### Table of crystals that contain cobalt with net spin moment per atom, density and volume per atom

Below are 7 crystals that contain cobalt. The columns give their net spin moment per atom, density and volume per atom. These values come from WC calculations in SIESTA 5.4.2.

```
crystal	structure	net moment per atom (μB)	density (g/cm³)	volume per atom (Å³)
Co3Ge2S2	R-3m	0.049	6.8	13.4
CoMoSi4	Cmmm	0.139	5.8	12.8
Mn3CoB4	Pm	0.726	6.9	8.1
Co7Si4	P-6m2	0.181	7.2	11.1
CoRu5	P-3m1	0.179	12.0	13.0
Co3Bi2S2	C2/m	0.126	8.9	17.5
FeCoB2	Pmc2_1	0.261	7.3	7.7
```

The net spin moment per atom ranges from 0.049 μB to 0.726 μB. The low end is Co3Ge2S2. The high end is Mn3CoB4. The volume per atom mostly falls as the net spin moment per atom grows. A few crystals may break this pattern. Mn3CoB4 and FeCoB2 go against this tendency. Mn3CoB4 has the larger net spin moment per atom, 0.726 μB against 0.261 μB. Yet its volume per atom is larger, 8.1 Å³ against 7.7 Å³.